Collected here are 11 films that contain cobalt together with their surface energy and mean nearest-neighbour distance, as calculated in MACE 0.3.16 with MACE-MPA-0.

| crystal | crystal structure | film | surface energy (J/m²) | mean nearest-neighbour distance (Å) |
|---|---|---|---|---|
| Al2CoPt(001) | P2_1 | 4.7 Å | 1.668 | 2.411 |
| FeCo6(11-20) | R-3m | 4.9 Å | 2.430 | 2.412 |
| CoB(010) | Pnma | 7.6 Å | 2.586 | 1.956 |
| Al5CoNi4(110) | P4/m | 13.7 Å | 2.187 | 2.458 |
| CoPt2Rh(010) | C2/m | 8.1 Å | 2.159 | 2.595 |
| Co4NiPt2(100) | C2/m | 12.7 Å | 2.144 | 2.476 |
| CoPd(10-10) | NiAs type | 6.9 Å | 1.476 | 2.533 |
| HfCoNiSi2(100) | I-4m2 | 7.5 Å | 2.174 | 2.341 |
| Co2C(110) | Pnnm | 12.2 Å | 2.096 | 1.873 |
| ThCo2As2(100) | P4/nmm | 8.3 Å | 1.149 | 2.443 |
| CoPtSi2(100) | Pmn2_1 | 10.3 Å | 1.881 | 2.304 |

Knowing the surface energy of one of these crystals tells us little about its mean nearest-neighbour distance. Of the crystals in the table, CoPt2Rh(010) has the largest mean nearest-neighbour distance, at 2.595 Å, while Co2C(110) has the smallest, at 1.873 Å.